For 11 crystals that contain indium, the table gives the effective electron mass, minimum direct gap and effective hole mass as calculated with PBE using SIESTA. Structural relaxation preceded these calculations and used PBEsol. Mean atomic masses come from the chemical formulas, not from the calculations.

| crystal | structure | electron mass (mₑ) | minimum direct gap (eV) | hole mass (mₑ) | mean atomic mass (u) |
|---|---|---|---|---|---|
| In2S3 | R-3c | 0.077 | 0.754 | 0.69 | 65 |
| GaIn6P7 | R3m | 0.086 | 0.645 | 0.16 | 70 |
| Y2In3N5 | R-3m | 0.149 | 1.354 | 0.73 | 59 |
| Lu3InN4 | I4/mmm | 0.212 | 0.605 | 0.29 | 87 |
| NaInTe2 | I4/mcm | 0.215 | 0.731 | 0.46 | 98 |
| AlInP2 | F-43m | 0.288 | 1.286 | 0.28 | 51 |
| Al3InO6 | R32 | 0.351 | 3.774 | 1.80 | 29 |
| Sc4InN5 | R-3m | 0.371 | 1.403 | 0.40 | 36 |
| Sc5AlIn2N8 | P2 | 0.455 | 1.314 | 0.51 | 37 |
| LaSc2InO6 | R32 | 0.476 | 2.312 | 0.81 | 44 |
| TaInC2 | P6_3mc | 0.534 | 1.724 | 1.04 | 80 |

As a rule, the effective hole mass is larger where the minimum direct gap is larger, with some exceptions. One exception is Sc4InN5. It has a larger minimum direct gap than In2S3, 1.403 eV against 0.754 eV, but a smaller effective hole mass, 0.40 mₑ against 0.69 mₑ. The 3 crystals that contain aluminium have a mean minimum direct gap of 2.125 eV. The others average 1.191 eV.